Point defects in crystals that contain oxygen: calculated distance to the site's neighbours, change in volume per atom and maximum gap near the Fermi level

I ran LDA calculations in SIESTA for 10 point defects in crystals that contain oxygen and collected their distance to the site's neighbours, change in volume per atom and maximum gap near the Fermi level in the table below.

<table>
<tr><th>crystal</th><th>crystal structure</th><th>defect</th><th>mean distance to neighbours (Å)</th><th>change in volume (%)</th><th>max. gap near the Fermi level (eV)</th></tr>
<tr><td>BaSnO3</td><td>cubic perovskite</td><td>16.7% S</td><td>2.46</td><td>12.997</td><td>0.6</td></tr>
<tr><td>Mg2ZnCdO4</td><td>P3m1</td><td>6.25% Cl</td><td>2.36</td><td>4.402</td><td>0.7</td></tr>
<tr><td>NaRhO2</td><td>R-3m</td><td>14.3% Ca</td><td>2.33</td><td>1.083</td><td>1.2</td></tr>
<tr><td>BaSrZr2O6</td><td>Imm2</td><td>16.7% F</td><td>2.22</td><td>2.102</td><td>3.6</td></tr>
<tr><td>HfSnO4</td><td>Pmn2_1</td><td>Bi-doped, cell of 24 atoms</td><td>2.21</td><td>3.220</td><td>1.7</td></tr>
<tr><td>TiO2</td><td>rutile</td><td>12.5% In, +1.2% biaxial strain in the (001) plane</td><td>2.13</td><td>2.091</td><td>1.9</td></tr>
<tr><td>Bi2BrClO2</td><td>P4mm</td><td>Hf-doped, cell of 24 atoms</td><td>2.07</td><td>−0.697</td><td>2.4</td></tr>
<tr><td>GeSn3O8</td><td>Immm</td><td>Ga-doped, cell of 24 atoms</td><td>2.00</td><td>−1.982</td><td>0.9</td></tr>
<tr><td>Ta2O5</td><td>C2/c</td><td>5% N</td><td>1.94</td><td>0.739</td><td>2.3</td></tr>
<tr><td>MgZnO2</td><td>Pmma</td><td>12.5% Al, +2% biaxial strain in the (100) plane</td><td>1.89</td><td>0.091</td><td>1.5</td></tr>
</table>

No crystal in the table exceeds BaSnO3 with 16.7% S in distance to the site's neighbours (2.46 Å), and none falls below MgZnO2 with 12.5% Al (1.89 Å). Crystals with a larger distance to the site's neighbours tend to have a larger change in volume per atom as well, though not in every case. I find that NaRhO2 with 14.3% Ca and Bi-doped HfSnO4 break the tendency. NaRhO2 with 14.3% Ca has the larger distance to the site's neighbours (2.33 Å to 2.21 Å), while its change in volume per atom, 1.083 %, is smaller than that of Bi-doped HfSnO4, 3.220 %.